Calculations with VASP at the LDA level yielded the distance to the site's neighbours and change in volume per atom reported below for 14 point defects in crystals that contain nitrogen.

```
crystal    crystal structure                      defect  mean distance to neighbours (Å)  change in volume (%)
Al2GaN3                 P3m1                    8.33% Sc                             2.05                  1.70
Y3Sc5N8                 Cmm2                     12.5% C                             2.34                  1.41
InN                 wurtzite                    12.5% Si                             2.43                  7.59
TiN                rock salt  Mo-doped, cell of 32 atoms                             2.13                  0.41
NbW2C2N                 P3m1   O-doped, cell of 24 atoms                             2.22                  0.23
Sc2InN3                 P3m1                     8.33% O                             2.11                  0.04
MgGeN2                Pna2_1                     12.5% C                             2.03                  2.16
ScAlInN3                P3m1  Pb-doped, cell of 24 atoms                             2.36                  2.43
Y2Sc3AlN6               P3m1                      25% Ba                             2.72                  3.63
HfAlN                 Pmn2_1                       25% C                             1.99                  0.34
Ge3N4                  Fd-3m  Al-doped, cell of 28 atoms                             1.90                  0.32
Sc5GaN6                P-3m1                     4.17% C                             2.17                  0.50
ZrTiN2                  R-3m                    14.3% Pb                             2.41                  3.08
AlInSbN                  R3m                      25% Se                             2.38                 10.44
```

The change in volume per atom and the distance to the site's neighbours tend to increase together, so that crystals whose change in volume per atom is larger mostly show a larger distance to the site's neighbours. Not all pairs follow the trend. For MgGeN2 with 12.5% C, the change in volume per atom is larger than for O-doped NbW2C2N (2.16 % against 0.23 %), while the distance to the site's neighbours of MgGeN2 with 12.5% C (2.03 Å) is smaller than that of O-doped NbW2C2N (2.22 Å).